Maximum shift of a host atom, defect formation energy and outward shift of the neighbours of selected point defects in crystals that contain zirconium

Below, 10 point defects in crystals that contain zirconium with their maximum shift of a host atom, defect formation energy and outward shift of the neighbours, each value calculated at the MACE-MPA-0 level in MACE 0.3.16.

| crystal | crystal structure | defect | max. shift of a host atom (Å) | defect formation energy (eV) | mean outward shift of neighbours (Å) |
|---|---|---|---|---|---|
| ZrSiO | P4/nmm | O vacancy, cell of 23 atoms | 0.07 | 5.6 | 0.014 |
| ZrHf3O8 | Amm2 | Hf vacancy (site 1 of 2), cell of 23 atoms | 0.37 | 16.3 | 0.326 |
| Zr3HfO8 | Amm2 | Hf-on-Zr antisite (site 1 of 2), cell of 24 atoms | 0.03 | -0.6 | -0.033 |
| ZrHfTiN3 | P3m1 | Hf-on-Ti antisite, cell of 24 atoms | 0.04 | -0.1 | 0.030 |
| BaZrO3 | cubic perovskite | Zr vacancy, cell of 39 atoms | 0.12 | 15.7 | 0.072 |
| ZrTiN2 | P4/mmm | Zr vacancy, cell of 31 atoms | 0.11 | 3.4 | 0.002 |
| Zr3TiC4 | Pm-3m | Zr vacancy, cell of 31 atoms | 0.09 | 8.3 | 0.068 |
| ZrTi5N6 | C2/m | Zr-on-Ti antisite (site 1 of 3), cell of 24 atoms | 0.07 | 0.3 | 0.070 |
| Zr2HfGeO8 | Pm | O vacancy (site 4 of 8), cell of 23 atoms | 0.50 | 3.7 | 0.153 |
| ZrRu | CsCl type | Ru-on-Zr antisite, cell of 32 atoms | 0.09 | 4.2 | 0.012 |

Maximum shift of a host atom ranges from 0.03 Å for the Hf-on-Zr antisite in Zr3HfO8 to 0.50 Å for the O vacancy in Zr2HfGeO8. Sorting by maximum shift of a host atom roughly sorts by outward shift of the neighbours as well, with a larger maximum shift of a host atom usually meaning a larger outward shift of the neighbours. The Zr vacancy in ZrTiN2 goes against this: its maximum shift of a host atom is larger than that of the Zr-on-Ti antisite in ZrTi5N6 (0.11 Å against 0.07 Å), yet its outward shift of the neighbours is smaller (0.002 Å against 0.070 Å). Mean maximum shift of a host atom: 0.23 Å for the 4 crystals that contain hafnium, 0.09 Å for the remaining ones.